Log entry: minimum direct gap, electron affinity and ionisation energy of sheets that contain tungsten

For 11 sheets that contain tungsten I ran HSE06@PBE calculations in GPAW to get the minimum direct gap, electron affinity and ionisation energy. The values are in the table. The crystal structures had been relaxed with rev-vdW-DF2 before these calculations.

| crystal | form | minimum direct gap (eV) | electron affinity (eV) | ionisation energy (eV) |
|---|---|---|---|---|
| WCl2O2 | 2 layers | 3.333 | 5.67 | 8.97 |
| WMoBr4O4 | single layer | 2.295 | 5.40 | 7.60 |
| WBr2O2 | single layer | 2.009 | 5.66 | 7.53 |
| WS2 | 3 layers | 2.357 | 3.68 | 5.42 |
| WMoSe4 | single layer | 2.009 | 3.32 | 5.33 |
| WSe2 | 2 layers | 2.224 | 3.35 | 5.21 |
| WMoTe2Se2 | 2 layers | 1.544 | 3.46 | 4.97 |
| WMoTe4 | 3 layers | 1.405 | 3.51 | 4.78 |
| WTe2 | parallel, Te over Te | 1.517 | 3.23 | 4.69 |
| WMoTe3Se | 2 layers | 1.617 | 3.30 | 4.68 |
| WTeSe | 4 layers | 1.906 | 3.17 | 4.33 |

Of all rows, WCl2O2 shows the highest ionisation energy, at 8.97 eV. The lowest ionisation energy belongs to WTeSe, at 4.33 eV. I see a tendency for the electron affinity to be larger where the ionisation energy is higher. Compare WMoSe4 and WMoTe4. The ionisation energy of WMoSe4 is higher (5.33 eV against 4.78 eV), and still its electron affinity is smaller (3.32 eV against 3.51 eV). I split the table: the 3 crystals that contain oxygen average 8.03 eV in ionisation energy, the remaining ones 4.93 eV.